Computed density, shear modulus and volume per atom for a set of crystals of space group Cmmm

The table below lists the density, shear modulus and volume per atom of 8 crystals of space group Cmmm, calculated with EAM in LAMMPS 22 Jul 2025.

```
crystal    density (g/cm³)  shear modulus (GPa)  volume per atom (Å³)
Co3Ni2Pd5           10.426                 57.4                 13.16
FeCoNi2              8.685                 65.3                 11.10
CoAg                 9.687                 43.0                 14.30
Ni2PdPt             13.639                 56.1                 12.75
TaWMo4              12.940                117.0                 16.01
FeCo                 8.395                 68.8                 11.35
TaW4Mo3             15.593                129.8                 16.03
Fe5Co4Ni             8.354                 62.8                 11.40
```

At 16.03 Å³, the volume per atom of TaW4Mo3 is the largest in the set. At the other end, FeCoNi2 has a volume per atom of 11.10 Å³. Sorting the table by volume per atom shows the density generally increasing as well, with some exceptions.

CoAg and Ni2PdPt go against this tendency. CoAg has the larger volume per atom (14.30 Å³ against 12.75 Å³), yet its density is lower (9.687 g/cm³ against 13.639 g/cm³). The comparison of Fe5Co4Ni with FeCoNi2 also runs counter to the trend. With 11.40 Å³, Fe5Co4Ni has the larger volume per atom (the value for FeCoNi2 is 11.10 Å³), but its density of 8.354 g/cm³ is lower than the 8.685 g/cm³ obtained for FeCoNi2. Dividing the mean atomic mass by the volume per atom gives the density. The factor 1.6605 converts from u per Å³ to g/cm³. Averaged over the 3 crystals that contain iron, the volume per atom is 11.28 Å³. The remaining crystals average 14.45 Å³.